This table covers 8 crystals of three elements. The columns give formation energy and volume per atom, calculated with PBEsol in the unnamed plane-wave code. Unlike the other values, the mean atomic mass is fixed by the formula.

```
crystal    structure  formation energy (eV/atom)  volume per atom (Å³)  mean atomic mass (u)
MnCoP           Pnma                     −0.7203                10.818                 48.28
Ni8Si3Ge          Pm                     −0.5541                10.826                 52.20
NbAgN2          R-3m                     −0.4188                13.138                 57.20
Co2NiS4       spinel                     −0.6031                13.887                 43.54
Zr3Zn2Ag3       Pmm2                     −0.0271                17.989                 91.01
Al2HgSn           Cm                      0.0800                20.911                 93.32
Ge2Sn3C           Cm                      0.4385                23.875                 85.57
PbSnS2         Fd-3m                     −0.5144                24.624                 97.51
```

PbSnS2 has the largest volume per atom in the table, 24.624 Å³. The smallest volume per atom belongs to MnCoP, with 10.818 Å³. Where the mean atomic mass is higher, the volume per atom is mostly larger too. Compare Ni8Si3Ge and Co2NiS4. For Ni8Si3Ge, the mean atomic mass is 52.20 u, for Co2NiS4 it is 43.54 u. So the mean atomic mass of Ni8Si3Ge is higher. But the volume per atom of Ni8Si3Ge, 10.826 Å³, is smaller than that of Co2NiS4, 13.887 Å³. Split the table by whether the crystals contain tin. The 3 that do have a mean volume per atom of 23.137 Å³. The others have a mean of 13.332 Å³.